## Table of gap between filled and empty levels, distance to the site's neighbours and maximum atomic spin moment for zirconium-doped crystals

For each of 7 zirconium-doped crystals, the table gives the gap between filled and empty levels, distance to the site's neighbours and maximum atomic spin moment as calculated with HSE06 in the unnamed plane-wave code.

| crystal | crystal structure | defect | gap between filled and empty levels (eV) | mean distance to neighbours (Å) | max. spin moment of an atom (μB) |
|---|---|---|---|---|---|
| In4CuAg3Te8 | P-4 | Zr-doped, cell of 32 atoms | 0.46 | 2.8183 | 0.636 |
| ZnTe | zinc blende | Zr-doped, cell of 32 atoms | 0.78 | 2.8496 | 1.229 |
| TaBiO4 | P-1 | Zr-doped, cell of 24 atoms | 0.83 | 2.1009 | 0.237 |
| BaLaAlS4 | P2_1/m | Zr-doped, cell of 28 atoms | 0.83 | 2.7045 | 0.572 |
| Ca2VO3 | C2/m | Zr-doped, cell of 48 atoms | 0.95 | 2.2856 | 2.399 |
| CaTa4O11 | P6_322 | Zr-doped, cell of 32 atoms | 1.97 | 2.0797 | 0.442 |
| Nb2O5 | C2/c | Zr-doped, cell of 28 atoms | 2.02 | 2.0957 | 0.772 |

There is a general tendency for a larger gap between filled and empty levels to be accompanied by a smaller distance to the site's neighbours. One departure from the tendency involves Zr-doped ZnTe and Zr-doped In4CuAg3Te8. Although Zr-doped ZnTe has the larger gap between filled and empty levels of the two, at 0.78 eV against 0.46 eV, its distance to the site's neighbours of 2.8496 Å is larger than the 2.8183 Å of Zr-doped In4CuAg3Te8. The values of gap between filled and empty levels span the interval between Zr-doped In4CuAg3Te8, with 0.46 eV, and Zr-doped Nb2O5, with 2.02 eV. Averaged over the 4 crystals that contain oxygen, the gap between filled and empty levels is 1.44 eV. For the others the mean is 0.69 eV.